The table below lists the surface energy and band gap of 11 films that contain beryllium, calculated with PBE in GPAW.

```
crystal           crystal structure    film  surface energy (J/m²)  band gap (eV)
BeCo(110)                 CsCl type   7.3 Å                    2.7           0.00
Be2B(110)              antifluorite   9.7 Å                    2.1           0.00
BeAl2Ni3(010)                  Cmmm   6.0 Å                    1.4           0.00
CaBe2Ge2(100)                P4/nmm   4.0 Å                    0.9           0.00
CaTiBePb2(100)               P4/nmm   6.7 Å                    0.6           0.00
BePdF6(11-20)                   R-3   4.8 Å                    0.5           0.69
Zn3Be3Se2S4(010)                 Cm  11.2 Å                    0.4           2.85
BeSe(110)               zinc blende   3.7 Å                    0.4           3.47
Zn2BeTeS2(010)                 Imm2   3.9 Å                    0.3           1.86
ZnBeSe2(11-20)                 P3m1   3.9 Å                    0.2           3.30
ZnBeTeS(11-20)                  R3m   5.9 Å                    0.1           1.41
```

Crystals with a larger band gap mostly have a lower surface energy, though not in every case. Compare BeSe(110) with ZnBeTeS(11-20). The band gap of BeSe(110) is larger (3.47 eV against 1.41 eV), yet its surface energy (0.4 J/m²) is higher than that of ZnBeTeS(11-20) (0.1 J/m²).

Surface energy ranges from 0.1 J/m² for ZnBeTeS(11-20) up to 2.7 J/m² for BeCo(110). Averaged over the 4 crystals that contain zinc, the surface energy is 0.2 J/m², against 1.2 J/m² for the rest.